This section reports calculated minimum direct gap and ionisation energy for 10 films with (001) faces. All values come from HSE06@PBE calculations carried out in GPAW 26.7.0. The crystal structures were relaxed beforehand with PBEsol, a different method from the one used for the values here.

| crystal | crystal structure | film | minimum direct gap (eV) | ionisation energy (eV) |
|---|---|---|---|---|
| KI(001) | rock salt | 14.0 Å | 4.943 | 6.382 |
| NaF(001) | rock salt | 6.9 Å | 7.676 | 8.613 |
| Sr2Ca3Cl10(001) | – | 10 Å, Sr at the surface | 5.973 | 7.236 |
| HfO2(001) | rutile | 8.0 Å | 4.830 | 6.445 |
| InS(001) | Pnnm | 5.9 Å | 1.753 | 5.973 |
| PtI2(001) | P2_1/c | 6.7 Å | 0.971 | 6.074 |
| Si(001) | diamond | 6.8 Å, H-capped | 2.387 | 5.703 |
| BiSeCl(001) | Pnma | 7.5 Å | 2.602 | 6.395 |
| AlHO2(001) | Pa-3 | 9.5 Å | 6.001 | 8.275 |
| SrWO4(001) | I4_1/a | 5.9 Å | 6.433 | 8.255 |

The highest ionisation energy in the table belongs to NaF(001) (8.613 eV). The lowest ionisation energy belongs to Si(001) (5.703 eV). Taken as a whole, the table suggests that a higher ionisation energy usually accompanies a larger minimum direct gap. An exception is Si(001) compared with PtI2(001): although the minimum direct gap of Si(001) is larger (2.387 eV against 0.971 eV), its ionisation energy is lower (5.703 eV against 6.074 eV).